## Change in volume per atom, density of states near the Fermi level and distance to the site's neighbours of point defects in crystals that contain niobium

For 6 point defects in crystals that contain niobium, the change in volume per atom, density of states near the Fermi level and distance to the site's neighbours were calculated with PBEsol using VASP, and the results are given below.

| crystal | crystal structure | defect | change in volume (%) | DOS within 0.4 eV of the Fermi level (states/eV per atom) | mean distance to neighbours (Å) |
|---|---|---|---|---|---|
| Ti2NbCo9 | Cmmm | 5.56% Ni | 0.140 | 1.3 | 2.5120 |
| Ti4Nb3Al9 | P4/mmm | Mg-doped, cell of 32 atoms | 0.885 | 0.6 | 2.8541 |
| Nb2Cd3P4 | P-43m | Al-doped, cell of 36 atoms | -1.003 | 0.6 | 2.3875 |
| Ti4NbAl2C3 | R3m | 25% V | -3.088 | 0.4 | 2.0391 |
| NbCrN | P4/nmm | W-doped, cell of 24 atoms | -0.551 | 0.4 | 2.1431 |
| TaNb4N5 | Amm2 | 20% C | 1.026 | 0.3 | 2.2243 |

A higher density of states near the Fermi level is, as a rule, accompanied by a larger distance to the site's neighbours. Compare Ti4NbAl2C3 with 25% V and TaNb4N5 with 20% C: the density of states near the Fermi level is 0.4 states/eV per atom for Ti4NbAl2C3 with 25% V and 0.3 states/eV per atom for TaNb4N5 with 20% C, while the distance to the site's neighbours is 2.0391 Å and 2.2243 Å. So the crystal with the higher density of states near the Fermi level here has the smaller distance to the site's neighbours. The mean density of states near the Fermi level is 0.8 states/eV per atom for the 3 crystals that contain titanium and 0.4 states/eV per atom for the others. At 1.3 states/eV per atom, the density of states near the Fermi level of Ti2NbCo9 with 5.56% Ni is the highest in the table. The lowest is that of TaNb4N5 with 20% C, at 0.3 states/eV per atom.